### Fermi velocity, formation energy and mean nearest-neighbour distance across a set of crystals that contain germanium

The table lists the Fermi velocity, formation energy and mean nearest-neighbour distance of 7 crystals that contain germanium, all calculated with LDA in Quantum ESPRESSO.

```
crystal   structure  mean Fermi velocity (×10⁵ m/s)  formation energy (eV/atom)  mean nearest-neighbour distance (Å)
Ni3Ge    Cu3Au type                           1.495                      −0.348                               2.4664
WGe2         I4/mmm                           4.714                      −0.033                               2.6564
SrAlGe        P-6m2                           5.963                      −0.539                               2.7504
NbCrGe         P3m1                           3.421                       0.227                               2.4977
GePbC2         P3m1                           5.311                       1.322                               2.0261
ScInGeS        P3m1                           2.949                      −0.746                               2.5545
YGe            Cmcm                           4.748                      −0.999                               2.7685
```

The highest formation energy belongs to GePbC2, at 1.322 eV/atom, and the lowest formation energy to YGe, at −0.999 eV/atom. Mean nearest-neighbour distance and formation energy roughly move against each other: where the mean nearest-neighbour distance is larger, the formation energy is mostly lower. WGe2 breaks this: its mean nearest-neighbour distance is larger than that of Ni3Ge, 2.6564 Å against 2.4664 Å, yet its formation energy is higher, −0.033 eV/atom against −0.348 eV/atom.